Calculations with HSE06, carried out in VASP, gave the maximum atomic spin moment and maximum gap near the Fermi level of 18 point defects in crystals that contain phosphorus shown in the table. These calculations were performed on structures previously relaxed with r2SCAN.

| crystal | crystal structure | defect | max. spin moment of an atom (μB) | max. gap near the Fermi level (eV) |
|---|---|---|---|---|
| Al5SbAs2P2 | Imm2 | Si-doped, cell of 30 atoms | 0.142 | 1.16 |
| Al2In2As3P | Fmm2 | 10% Hg | 0.106 | 1.23 |
| Al5In2As4P3 | R3m | Sn-doped, cell of 42 atoms | 0.225 | 1.18 |
| Cu3PSe4 | I-42m | Mo-doped, cell of 40 atoms | 1.015 | 0.74 |
| B2PN | R3m | P vacancy, cell of 27 atoms | 0.380 | 1.59 |
| In2AsP | R3m | In-on-P antisite, cell of 28 atoms | 0.002 | 0.53 |
| Al6P5N | P31m | N interstitial, cell of 37 atoms | 0.281 | 1.30 |
| AlGaPN | Pmn2_1 | 12.5% Mn | 3.933 | 0.56 |
| Al5Ga3AsP7 | R3m | Ga interstitial, cell of 49 atoms | 0.056 | 1.53 |
| Al3As2P | Imm2 | Al vacancy (next to 3 As and 1 P), cell of 53 atoms | 0.314 | 0.77 |
| PtP2 | Pa-3 | P vacancy, cell of 23 atoms | 0.309 | 0.25 |
| In5As4P | R3m | As vacancy (site 1 of 4), cell of 29 atoms | 0.115 | 0.32 |
| InP | zinc blende | Fe-doped, cell of 32 atoms | 3.775 | 1.21 |
| P | – | Zn-doped, sheet, cell of 32 atoms | 0.097 | 1.71 |
| CuPN2 | I-42d | Al-doped, cell of 32 atoms | 0.211 | 2.63 |
| MgGeP2 | I-42d | Bi-doped, cell of 40 atoms | 0.199 | 0.62 |
| Al5As2P3 | I-4m2 | Al-on-P antisite (site 1 of 2), cell of 50 atoms | 0.171 | 0.78 |
| GaP | zinc blende | Zr-doped, cell of 32 atoms | 0.472 | 1.52 |

The maximum gap near the Fermi level was largest for Al-doped CuPN2 (2.63 eV) and smallest for the P vacancy in PtP2 (0.25 eV). The maximum atomic spin moment and the maximum gap near the Fermi level did not show any consistent trend with respect to each other in this set. Averaged over the 4 crystals that contain nitrogen, the maximum gap near the Fermi level was 1.52 eV, whereas the average over the rest was 0.97 eV.